# Results for films with (110) faces: surface energy, mean nearest-neighbour distance and work function

For 15 films with (110) faces, I calculated the surface energy, mean nearest-neighbour distance and work function with PBE as implemented in GPAW. The results are collected in the following table.

```
crystal,crystal structure,film,surface energy (J/m²),mean nearest-neighbour distance (Å),work function (eV)
MoSiGe(110),I4mm,4.6 Å,1.82,2.53,4.241
FeCoNi2B2(110),Fmm2,7.3 Å,2.39,2.03,4.582
K(110),bcc,7.5 Å,0.10,4.54,2.411
GeSiC2(110),P4/mmm,8.5 Å,0.76,2.06,4.481
Sr2Ge(110),Pnma,8.8 Å,0.54,3.12,2.619
InTe(110),rock salt,20.0 Å,0.30,3.06,4.337
InSe(110),rock salt,6.3 Å,0.27,2.87,4.547
TiSiGe(110),F222,6.4 Å,1.52,2.48,4.588
ZnCu(110),CsCl type,6.3 Å,1.08,2.55,4.575
AlGaAu(110),half-Heusler,10.8 Å,0.91,2.64,4.463
MnFe2Co(110),P4mm,6.0 Å,2.57,2.41,4.723
GaCo(110),CsCl type,4.1 Å,1.60,2.53,4.724
Nb3W(110),Fm-3m,6.9 Å,2.42,2.78,4.606
NiCuRu(110),I4mm,7.3 Å,2.18,2.48,4.770
AuPt(110),P4/mmm,10.1 Å,1.32,2.82,5.554
```

Crystals with a higher surface energy tend to have a smaller mean nearest-neighbour distance, although the trend is not without exceptions. The tendency does not hold for Nb3W(110) and GeSiC2(110). The surface energy of Nb3W(110) is higher (2.42 J/m², against 0.76 J/m² for GeSiC2(110)). Its mean nearest-neighbour distance is larger (2.78 Å, against 2.06 Å).